rev-vdW-DF2 calculations performed in VASP provide the volume per atom, formation energy and Fermi velocity of the 8 crystals of three elements collected here.

```
crystal           volume per atom (Å³)  formation energy (eV/atom)  mean Fermi velocity (×10⁵ m/s)
ReTeSe (R3m)                    22.445                       0.096                            2.67
Nb2AgRu (P4/mmm)                16.629                       0.026                            3.90
SiSbBr (P3m1)                   26.680                      -0.013                            4.51
Ni2AsCl (P4mm)                  16.979                      -0.146                            2.42
Ti2NiMo (P4/mmm)                14.504                      -0.292                            2.88
FeCoSe2 (P-4m2)                 17.905                      -0.304                            3.45
InAuO2 (P4mm)                   14.112                      -0.411                            2.21
Ta2GaC (R3m)                    14.190                      -0.555                            5.36
```

ReTeSe and Ta2GaC mark the two ends of the formation energy range, at 0.096 eV/atom and -0.555 eV/atom respectively. A larger volume per atom is, for most entries, accompanied by a higher formation energy. FeCoSe2 and Nb2AgRu run counter to this tendency. With 17.905 Å³, FeCoSe2 has a larger volume per atom than Nb2AgRu with 16.629 Å³, but a lower formation energy: -0.304 eV/atom compared with 0.026 eV/atom.